**Crystals of three elements: density and effective hole mass**

The numbers below are calculated, not measured: density and effective hole mass for 13 crystals of three elements, obtained with rSCAN in GPAW 26.7.0. The mean atomic mass is listed for reference. It is fixed by the composition, not computed.

| crystal | structure | density (g/cm³) | mean atomic mass (u) | hole mass (mₑ) |
|---|---|---|---|---|
| KLi7O4 | P-43m | 2.09 | 13 | 3.3 |
| MgZnO2 | P3m1 | 4.29 | 30 | 1.0 |
| ZnBeS2 | P3m1 | 3.39 | 35 | 0.6 |
| Na2GeS3 | Cmc2_1 | 2.38 | 36 | 1.3 |
| Na2BrCl | P4/mmm | 2.77 | 40 | 1.1 |
| YGaO3 | P6_3/mmc | 5.53 | 41 | 1.2 |
| ScTaO4 | P-4m2 | 7.66 | 48 | 1.3 |
| Na2TeBr6 | Fm-3m | 3.61 | 73 | 1.4 |
| CsLiSe | P4/nmm | 4.14 | 73 | 1.0 |
| KNbSe3 | R3m | 4.43 | 74 | 0.5 |
| Na2Zn3Te4 | P-43m | 4.62 | 84 | 0.3 |
| MgZn2Te3 | P3m1 | 4.94 | 90 | 0.3 |
| HgZnTe2 | P3m1 | 6.78 | 130 | 0.1 |

The effective hole mass ranges from 0.1 mₑ for HgZnTe2 up to 3.3 mₑ for KLi7O4. Looking down the columns, crystals with a higher mean atomic mass usually show a smaller effective hole mass. Compare Na2TeBr6 with MgZnO2. Although Na2TeBr6 has the higher mean atomic mass, 73 u against 30 u, its effective hole mass of 1.4 mₑ is larger than that of MgZnO2, 1.0 mₑ. Likewise, ScTaO4 does not follow the pattern when compared with ZnBeS2. Its mean atomic mass is higher, at 48 u against 35 u, while its effective hole mass, at 1.3 mₑ, is larger than that of ZnBeS2, which is 0.6 mₑ. Averaged over the 4 crystals that contain oxygen, the effective hole mass comes to 1.7 mₑ, compared with 0.7 mₑ for the remaining ones.